# Computed minimum direct gaps across crystals that contain oxygen

For 9 crystals that contain oxygen, minimum direct gaps were computed with the unnamed code at the CAM-B3LYP level and are collected below. The structures used here come from relaxations with r2SCAN. Unlike the other columns, the mean atomic mass comes from the formula alone.

```
crystal,mean atomic mass (u),minimum direct gap (eV)
Ba2Nb2O7 (C2/m),52.0,8.8
Sr2Nb2O7 (C2/m),43.0,9.0
Mg2Nb2O7 (C2/m),31.5,8.4
SiGeO4 (Pmmm),27.5,8.5
GeSnO4 (Pmmm),42.6,5.9
TiGeO4 (Pmmm),30.7,6.3
ScInW2O8 (P-3m1),54.6,7.6
Ca2Nb2O7 (C2/m),34.4,9.0
LiAlO2 (I-42d),16.5,10.5
```

Within this table, minimum direct gap gives little indication of mean atomic mass. The 3 crystals that contain germanium have a mean minimum direct gap of 6.9 eV, the others 8.9 eV.